For 7 crystals that contain tin, the effective hole mass, band gap and effective electron mass were calculated with MS2, using VASP, and are collected in the following table. Structural relaxation had been carried out beforehand with PBEsol. The mean atomic mass is not a result of the calculations but follows directly from the formula.

\begin{tabular}{lrrrr}
\hline
crystal & hole mass (mₑ) & band gap (eV) & electron mass (mₑ) & mean atomic mass (u) \\
\hline
Hf2TiSnO8 (P3m1) & 1.642 & 4.10 & 1.1 & 54.3 \\
SrSnF4 (R-3m) & 2.977 & 3.51 & 0.6 & 47.1 \\
HfSi2SnO8 (I-4m2) & 2.286 & 3.34 & 0.4 & 40.1 \\
TiSnPb2O6 (Pmm2) & 0.554 & 2.37 & 0.5 & 67.7 \\
SiGe2SnO8 (Immm) & 1.357 & 2.30 & 0.3 & 35.0 \\
SiSnPb2O6 (R-3) & 0.674 & 1.77 & 0.3 & 65.7 \\
ZrTiSn2O6 (I4mm) & 0.462 & 1.42 & 0.3 & 47.3 \\
\hline
\end{tabular}

A tendency can be seen for the band gap to be larger where the effective hole mass is larger. Against this tendency, SrSnF4 has a larger effective hole mass than Hf2TiSnO8 (2.977 mₑ against 1.642 mₑ) and still a smaller band gap (3.51 eV against 4.10 eV).

Some of the crystals here exist only on paper, and calculations of this kind cannot show whether all of them can be made.